**Formation energy and volume per atom for a set of crystals of three elements**

Below, 8 crystals of three elements are listed together with their formation energy and volume per atom. All values were computed in the unnamed code with PBEsol.

| crystal | formation energy (eV/atom) | volume per atom (Å³) |
|---|---|---|
| Sc3GaN4 (C2/c) | -1.545 | 10.8 |
| LiCuO (I4/mmm) | -1.202 | 11.2 |
| SrSnO3 (Imma) | -2.318 | 13.2 |
| Li2MgP (Pnma) | -0.498 | 16.5 |
| TiGe2O6 (C222) | -2.081 | 17.7 |
| Na5In3O4 (Cm) | -0.913 | 20.7 |
| HgSn3Se4 (R-3m) | -0.358 | 25.4 |
| SrCa4La3 (Im-3m) | 0.122 | 39.1 |

A larger volume per atom is, for most entries, accompanied by a higher formation energy. One exception concerns SrSnO3 and Sc3GaN4. The volume per atom is larger for SrSnO3 (13.2 Å³) than for Sc3GaN4 (10.8 Å³), whereas the formation energy is lower for SrSnO3 (-2.318 eV/atom) than for Sc3GaN4 (-1.545 eV/atom). Likewise, TiGe2O6 combines a larger volume per atom than LiCuO (17.7 Å³ versus 11.2 Å³) with a lower formation energy (-2.081 eV/atom versus -1.202 eV/atom). With 39.1 Å³, SrCa4La3 has the largest volume per atom of all entries, whereas the volume per atom of Sc3GaN4, 10.8 Å³, is the smallest.